For 11 crystals that contain zirconium, we calculated the transverse speed of sound and volume per atom with rigid-ion Morse, using LAMMPS 22 Jul 2025. The results are collected in the table.

| crystal | transverse speed of sound (km/s) | volume per atom (Å³) |
|---|---|---|
| Sr4ZrO6 (R-3c) | 2.576 | 16.260 |
| Ba3Zr2O7 (I4/mmm) | 3.315 | 16.105 |
| Ba4SrZr5O15 (Cmmm) | 4.138 | 14.697 |
| Ba3Zr2TiO9 (P4/mmm) | 4.082 | 14.167 |
| BaSrZrSnO6 (F-43m) | 3.921 | 14.162 |
| Ca2ZrTiO6 (C2/m) | 4.615 | 12.229 |
| Zr2CoNiO6 (R3) | 3.281 | 11.871 |
| Zr6TiGeO16 (C2) | 4.447 | 11.376 |
| ZrSnO4 (P2_1/c) | 4.545 | 11.372 |
| Mg4ZrSiO8 (C2/m) | 4.123 | 11.114 |
| Zr4TiO10 (R-3m) | 4.863 | 10.818 |

As a tendency, a crystal with a higher transverse speed of sound has a smaller volume per atom. Ba4SrZr5O15 and Zr2CoNiO6 go against this tendency. The transverse speed of sound is 4.138 km/s for Ba4SrZr5O15 and 3.281 km/s for Zr2CoNiO6, so it is higher for Ba4SrZr5O15, but the volume per atom of Ba4SrZr5O15 is larger: 14.697 Å³ compared with 11.871 Å³. If you split the table into the 3 crystals that contain strontium and the rest, the mean volume per atom is 15.040 Å³ for the first group and 12.381 Å³ for the second. Ba3Zr2O7 and Zr2CoNiO6 have nearly the same transverse speed of sound (3.315 km/s and 3.281 km/s), but their volume per atom differs clearly: 16.105 Å³ against 11.871 Å³. Of all crystals in the table, Sr4ZrO6 has the largest volume per atom (16.260 Å³), and Zr4TiO10 has the smallest volume per atom (10.818 Å³).